# Formation energies for a set of crystals of space group P-6m2 that contain nitrogen

This section collects formation energies for 11 crystals of space group P-6m2 that contain nitrogen. The values are results of PBE+D3(BJ) calculations carried out with ABINIT. Only the mean atomic mass is not a calculated quantity here. It is fixed by the formula.

\begin{tabular}{lrr}
\hline
crystal & mean atomic mass (u) & formation energy (eV/atom) \\
\hline
In2PN & 68.7 & 0.7281 \\
ZnSnN2 & 53.0 & 0.7261 \\
Ga2PN & 46.1 & 0.4345 \\
Ga4PN3 & 44.0 & 0.3352 \\
ZnGeN2 & 41.5 & 0.6497 \\
ZnSiN2 & 30.4 & 0.3373 \\
B4SbN3 & 25.9 & 1.1929 \\
Al2PN & 24.7 & 0.1864 \\
AlBPN & 20.7 & -0.4557 \\
B2PN & 16.7 & 0.1582 \\
AlB5N6 & 13.8 & -0.7668 \\
\hline
\end{tabular}

At the upper end of the formation energy column stands B4SbN3 with 1.1929 eV/atom. At the lower end stands AlB5N6 with −0.7668 eV/atom. The formation energy and the mean atomic mass tend to rise together: a higher formation energy usually comes with a higher mean atomic mass. An exception is found in B4SbN3 and Ga2PN. The formation energy is 1.1929 eV/atom for B4SbN3 and 0.4345 eV/atom for Ga2PN, so B4SbN3 has the higher formation energy, while its mean atomic mass, 25.9 u, is lower than that of Ga2PN, 46.1 u. If the table is split into the 3 crystals that contain aluminium and the remainder, the mean formation energy is −0.3454 eV/atom in the first group and 0.5703 eV/atom in the second.